Single layers: ionisation energy and minimum direct gap

The ionisation energy and minimum direct gap shown here were obtained from r2SCAN+D3(BJ) calculations in VASP for 8 single layers. All crystals had first been relaxed with PBEsol, and these structures were then used for the calculations.

```
crystal,ionisation energy (eV),minimum direct gap (eV)
Bi2Se3,6.178,1.567
PbP,5.554,0.832
GeP,5.858,2.094
MgZnCl4,8.236,5.485
CaZnCl4,8.297,5.071
SiP,5.978,2.201
ZnCdCl4,8.155,4.959
Bi2Te3,5.583,1.490
```

At the top end, the ionisation energy of CaZnCl4 was 8.297 eV. At the bottom end was PbP, with an ionisation energy of 5.554 eV. When the crystals were compared, those with a higher ionisation energy mostly also had a larger minimum direct gap. An exception to this was Bi2Se3: its ionisation energy (6.178 eV) was higher than that of GeP (5.858 eV), but its minimum direct gap (1.567 eV) was smaller than that of GeP (2.094 eV). Splitting the table into the 3 crystals that contain chlorine and the rest gave a mean ionisation energy of 8.229 eV for the first group and 5.830 eV for the second.